Calculations with r2SCAN+rVV10 in the unnamed code give the maximum atomic spin moment and maximum gap near the Fermi level of 9 point defects in crystals that contain silicon, collected in the table. These calculations start from structures relaxed with r2SCAN.

```
crystal    crystal structure                                      defect  max. spin moment of an atom (μB)  max. gap near the Fermi level (eV)
CaCdSi2O6               C2/c                Cd vacancy, cell of 39 atoms                              0.25                                4.33
SiO2                    C2/c                  Bi-doped, cell of 24 atoms                              0.24                                4.13
LiSiBO4                  I-4                  Ni-doped, cell of 35 atoms                              1.90                                3.99
LuScSi2O7                 C2           Lu interstitial, cell of 34 atoms                              0.16                                3.83
Si2GeO6                   C2                Ge vacancy, cell of 35 atoms                              0.69                                3.28
Si2GeN4                   P1  Si vacancy (site 8 of 8), cell of 27 atoms                              0.65                                2.21
SiGeSnN4              P2_1/m                                       25% B                              0.33                                1.82
LiCrSi2O6               C2/c         Si-on-Cr antisite, cell of 40 atoms                              3.06                                1.24
SiC              zinc blende                  Mn-doped, cell of 32 atoms                              2.78                                1.12
```

Among these crystals, the maximum atomic spin moment of the Si-on-Cr antisite in LiCrSi2O6 is largest, at 3.06 μB. That of the Lu interstitial in LuScSi2O7 is smallest, at 0.16 μB. A larger maximum gap near the Fermi level mostly goes with a smaller maximum atomic spin moment. Compared with SiGeSnN4 with 25% B, Ni-doped LiSiBO4 has a larger maximum gap near the Fermi level, 3.99 eV against 1.82 eV, and nevertheless a larger maximum atomic spin moment, 1.90 μB against 0.33 μB.